Below are 8 crystals of two elements. Their minimum direct gaps were calculated with HSEsol. The program was VASP 6.6.1. The structures used here come from an earlier relaxation with PBEsol. The mean atomic mass comes from the formula alone. No calculation was needed for it.

| crystal | structure | minimum direct gap (eV) | mean atomic mass (u) |
|---|---|---|---|
| B4C3 | R-3m | 3.2 | 11.3 |
| Na3P | Fm-3m | 1.3 | 25.0 |
| Si7Ge | P3m1 | 1.5 | 33.7 |
| SnO2 | P3_221 | 3.3 | 50.2 |
| SiGe | P2_1 | 1.4 | 50.4 |
| ZrS2 | P4_2/nmc | 1.6 | 51.8 |
| Cu2S | antifluorite | 0.3 | 53.1 |
| La2O3 | P-3m1 | 5.4 | 65.2 |

The largest minimum direct gap in the table belongs to La2O3, at 5.4 eV. The smallest belongs to Cu2S, at 0.3 eV. Compare the minimum direct gap with the mean atomic mass. No clear pattern appears.